The lattice parameter b and formation energy below were calculated for 14 crystals of space group Cmmm that contain hydrogen with rev-vdW-DF2, using VASP. Unlike the other columns, the mean atomic mass is taken from the formula.

| crystal | mean atomic mass (u) | b (Å) | formation energy (eV/atom) |
|---|---|---|---|
| CuPH4 | 16.43 | 5.9780 | 0.4883 |
| CuAsH4 | 23.75 | 6.0624 | 0.5052 |
| LiFeH4 | 11.14 | 6.2669 | 0.0560 |
| FeAgH4 | 27.96 | 6.3259 | 0.3326 |
| YAuH4 | 48.32 | 6.4039 | -0.1701 |
| NaFeH4 | 13.81 | 6.6125 | 0.1590 |
| InAuH4 | 52.64 | 6.9990 | 0.3420 |
| CuBiH4 | 46.09 | 7.0411 | 0.5115 |
| CuSbH4 | 31.56 | 7.0412 | 0.5270 |
| GaAuH4 | 45.12 | 7.1933 | 0.2939 |
| AlAuH4 | 38.00 | 7.3252 | 0.2268 |
| AuBiH4 | 68.33 | 7.4187 | 0.4782 |
| CdCuH2F2 | 35.99 | 7.5459 | -0.7561 |
| CdHgH2F2 | 58.84 | 8.0904 | -0.6866 |

The largest lattice parameter b belongs to CdHgH2F2 at 8.0904 Å, the smallest lattice parameter b to CuPH4 at 5.9780 Å. Mean atomic mass and lattice parameter b mostly rise together: a higher mean atomic mass usually means a larger lattice parameter b.

One exception is InAuH4 compared with CdCuH2F2: a higher mean atomic mass (52.64 u against 35.99 u), but a smaller lattice parameter b (6.9990 Å against 7.5459 Å). Of the crystals, 3 contain iron. Their mean lattice parameter b is 6.4018 Å, against 7.0090 Å for the others.